For 7 point defects in crystals that contain silicon, the table shows maximum gap near the Fermi level and maximum atomic spin moment. These are results of HSE03 calculations run in the unnamed plane-wave code. Relaxation of the structures was done first, with PBE.

\begin{tabular}{lrrrr}
\hline
crystal & crystal structure & defect & max. gap near the Fermi level (eV) & max. spin moment of an atom (μB) \\
\hline
Mg2SiGeO6 & R3 & Mg-on-Si antisite, cell of 40 atoms & 5.3 & 0.3 \\
Si3Ge3N8 & Pm & 8.33\% Al & 3.9 & 0.3 \\
Li4SiO4 & P-1 & N-doped, cell of 36 atoms & 3.1 & 0.5 \\
Ge2SiN4 & Cc & Ge vacancy (site 1 of 2), cell of 27 atoms & 1.4 & 0.6 \\
ZnSiO3 & C2/m & Zn vacancy, cell of 29 atoms & 3.7 & 0.5 \\
ZnAl6SiN8 & Pm & Zn-on-N antisite (site 5 of 6), cell of 32 atoms & 1.7 & 0.1 \\
In2SiGeO7 & Cm & Hg-doped, cell of 44 atoms & 2.5 & 0.2 \\
\hline
\end{tabular}

The Ge vacancy in Ge2SiN4 has the largest maximum atomic spin moment in the table, at 0.6 μB, and the Zn-on-N antisite in ZnAl6SiN8 the smallest, at 0.1 μB. There is no clear relation between the maximum atomic spin moment and the maximum gap near the Fermi level in this table.